## Table of band gap and mean nearest-neighbour distance for crystals of space group Cc that contain carbon

Below are band gap and mean nearest-neighbour distance of 11 crystals of space group Cc that contain carbon. We calculated them with VASP at the PBEsol level. The column for mean atomic mass comes from the formula alone.

```
crystal,mean atomic mass (u),band gap (eV),mean nearest-neighbour distance (Å)
LiAgSe3C,60.6,0.76,2.0996
LiAgCS3,37.2,0.97,1.9544
SnCO4,32.5,2.24,1.4884
Si3GeC2,30.2,0.00,1.9776
Al2Ga2CO4,29.9,3.25,1.8247
LiAgCO3,29.1,2.05,1.5538
GeCO4,24.8,4.25,1.4478
Si2CSO,23.2,2.66,1.7832
SiC,20.0,0.00,1.7501
Li2CS2O,17.7,1.87,1.6745
SiCO4,17.3,6.70,1.4155
```

One element moves down its group in SiCO4 6.70 eV, GeCO4 4.25 eV, SnCO4 2.24 eV. Each step lowers the band gap. Where the band gap is larger, the mean nearest-neighbour distance is usually smaller. Al2Ga2CO4 breaks the pattern when set beside LiAgCO3. Its band gap is larger (3.25 eV against 2.05 eV). Its mean nearest-neighbour distance, however, is larger (1.8247 Å against 1.5538 Å). The mean band gap is 3.29 eV for the 7 crystals that contain oxygen. It is 0.43 eV for all other entries. Band gaps calculated with PBEsol are usually smaller than measured ones. Some of these crystals exist only on paper. Calculations of this kind do not tell us which ones can be made.